# A survey of crystals of space group R3 by calculated lattice parameter c and minimum direct gap

Listed below are 8 crystals of space group R3, each with its lattice parameter c and minimum direct gap as calculated with r2SCAN in the unnamed plane-wave code.

```
crystal	c (Å)	minimum direct gap (eV)
In6BSb7	11.025	0.16
GaIn6As7	10.470	0.17
AlIn6Sb7	11.249	0.30
GaIn6P7	10.117	1.16
TaNbAg2O6	13.812	2.39
Na2TaNbO6	13.692	3.29
TaNbH2O6	14.369	3.34
Li2TaNbO6	13.841	4.11
```

In general, a larger minimum direct gap goes together with a larger lattice parameter c, though not in every case. Against this tendency, GaIn6P7 has a larger minimum direct gap than In6BSb7 (1.16 eV against 0.16 eV) but a smaller lattice parameter c (10.117 Å against 11.025 Å).

For the 4 crystals that contain niobium, the lattice parameter c averages 13.928 Å, whereas the other crystals average 10.715 Å. The lattice parameter c ranges from 10.117 Å for GaIn6P7 to 14.369 Å for TaNbH2O6.

It should be kept in mind that calculations like these say nothing about whether each crystal can be made, and some are known only on paper.